Density of states near the Fermi level, mean nearest-neighbour distance and work function of films with (001) faces: calculated values

Using GPAW at the PBEsol level, the density of states near the Fermi level, mean nearest-neighbour distance and work function were worked out for 11 films with (001) faces, as the table shows.

```
crystal       crystal structure                    film  DOS within 0.2 eV of the Fermi level (states/eV per atom)  mean nearest-neighbour distance (Å)  work function (eV)
TiC(001)              rock salt                  12.9 Å                                                      0.132                                 2.11                 4.6
ZrB12(001)                Fm-3m                  11.1 Å                                                      0.165                                 1.74                 5.3
NiB(001)                   Cmcm                   8.9 Å                                                      0.284                                 1.93                 5.3
BaNiS2(001)              P4/nmm                   8.8 Å                                                      0.463                                 2.49                 4.0
Li(001)                     fcc                  19.4 Å                                                      0.495                                 3.05                 3.1
Hf3W2C5(001)                  –  12 Å, W at the surface                                                      0.535                                 2.16                 4.1
MnSe(001)             rock salt                  13.1 Å                                                      0.628                                 2.58                 4.0
LiCoAs(001)              P4/nmm                  18.2 Å                                                      0.748                                 2.44                 2.9
Ag2Mo3(001)                   –  8 Å, Ag at the surface                                                      0.966                                 2.74                 4.6
HfTiNi2(001)                  –  8 Å, Ti at the surface                                                      1.074                                 2.45                 4.2
Co2C(001)                  Pnnm                   7.1 Å                                                      1.096                                 1.85                 5.1
```

Crystals with a larger work function mostly had a smaller mean nearest-neighbour distance. A counterexample came from Ag2Mo3(001) and LiCoAs(001): with 4.6 eV the work function of Ag2Mo3(001) was larger than the 2.9 eV of LiCoAs(001), but its mean nearest-neighbour distance of 2.74 Å was larger than 2.44 Å. The mean nearest-neighbour distance ranged from 1.74 Å for ZrB12(001) to 3.05 Å for Li(001).